Calculated formation energy, lattice parameter a and Fermi velocity of crystals of space group F-43m

The table lists the calculated formation energy, lattice parameter a and Fermi velocity of 8 crystals of space group F-43m. All values were obtained with PBE in ABINIT 10.8.3.

| crystal | formation energy (eV/atom) | a (Å) | mean Fermi velocity (×10⁵ m/s) |
|---|---|---|---|
| AlCoNiIr | −0.307 | 5.8483 | 2.493 |
| AlCu2Ru | −0.156 | 5.9173 | 4.874 |
| AlNiCu2 | −0.278 | 5.7834 | 8.073 |
| AlCu2Mo | 0.162 | 6.0439 | 2.650 |
| HfVMnOs | −0.313 | 6.1799 | 3.746 |
| AlCoAgIr | 0.017 | 6.1076 | 2.618 |
| ZrVMnOs | −0.242 | 6.2031 | 3.720 |
| AlCoCuIr | −0.256 | 5.8751 | 2.592 |

The Fermi velocity does not follow the formation energy in any clear way for these crystals. The 3 crystals that contain iridium have a mean Fermi velocity of 2.568 ×10⁵ m/s, whereas the mean for the remaining crystals is 4.613 ×10⁵ m/s.

Whether every one of these crystals can be synthesised cannot be determined from such calculations, and some are known only as hypothetical structures.